Let's look at 10 crystals that contain tantalum. We use UPET with PET-OMat-S to calculate their formation energy, mean nearest-neighbour distance, minimum optical phonon frequency and maximum zone-centre phonon frequency without LO shift, and the table sums them up.

```
crystal     structure  formation energy (eV/atom)  mean nearest-neighbour distance (Å)  min. optical phonon at Γ (cm⁻¹)  max. phonon at Γ, no LO shift (cm⁻¹)
TaNb2            Fmmm                      0.0019                                 2.86                            88.46                                163.11
Ta6GaSn         P-6m2                      0.0259                                 2.87                           -58.32                                201.77
ZrTaCu2          P4mm                      0.0473                                 2.72                           -48.38                                212.32
TiTaAl2        P4/mmm                     -0.3207                                 2.83                           128.05                                304.93
TaNbAl12W2       Pmmm                     -0.2562                                 2.71                            76.92                                369.34
Ta3NbP4          Pmmm                     -0.4605                                 2.50                          -147.84                                377.47
HfTaSi3Ge          Cm                     -0.3722                                 2.58                            61.26                                403.45
Ta3NbSi2         Fmm2                     -0.5749                                 2.62                            94.03                                415.54
Ta3Nb4N7         I4mm                     -0.9797                                 2.20                            42.05                                577.39
TaRuN2       P6_3/mmc                     -0.3599                                 2.18                            90.83                                650.89
```

If we scan the formation energy column, ZrTaCu2 comes out on top and Ta3Nb4N7 ends up at the bottom. If we compare any two crystals, the one with the higher maximum zone-centre phonon frequency without LO shift most often has the lower formation energy. Not every pair follows it. ZrTaCu2 has a maximum zone-centre phonon frequency without LO shift of 212.32 cm⁻¹ and TaNb2 one of 163.11 cm⁻¹, but the formation energy of ZrTaCu2 is 0.0473 eV/atom, which is higher than the 0.0019 eV/atom of TaNb2. TaRuN2 and Ta3NbP4 break the pattern too: TaRuN2 has the higher maximum zone-centre phonon frequency without LO shift (650.89 cm⁻¹ against 377.47 cm⁻¹), yet its formation energy is higher, -0.3599 eV/atom against -0.4605 eV/atom. Here we follow the usual convention: the table gives imaginary phonon frequencies as negative values. Where one appears, the structure is not stable in this form.